## Mean nearest-neighbour distance and surface energy of selected films that contain arsenic

The following table summarizes calculated mean nearest-neighbour distance and surface energy for 7 films that contain arsenic. The calculations employed PET-MAD-S 1.6 as implemented in UPET 0.3.1.

```
crystal            crystal structure   film  mean nearest-neighbour distance (Å)  surface energy (J/m²)
AlAs(110)                zinc blende  8.0 Å                               2.4306                   0.83
GaAlAs2(11-20)                   R3m  8.0 Å                               2.4336                   0.77
GaIn2Sb2As(11-20)               P3m1  9.0 Å                               2.6275                   0.49
RuAs2(100)                      Pnnm  5.4 Å                               2.3785                   2.08
In3As2P(100)                    Imm2  8.5 Å                               2.5638                   0.61
GaIn2As3(100)                  I-4m2  8.4 Å                               2.5404                   0.57
AlGa4As5(100)                   Imm2  8.1 Å                               2.4349                   0.71
```

Of all entries, GaIn2Sb2As(11-20) shows the largest mean nearest-neighbour distance, 2.6275 Å, whereas the mean nearest-neighbour distance of RuAs2(100), 2.3785 Å, is the smallest. In general, the mean nearest-neighbour distance is smaller where the surface energy is higher, although the relation is not strict. This tendency is not without exceptions. Although In3As2P(100) has the higher surface energy (0.61 J/m² against 0.57 J/m² for GaIn2As3(100)), its mean nearest-neighbour distance of 2.5638 Å is larger than that of GaIn2As3(100), 2.5404 Å.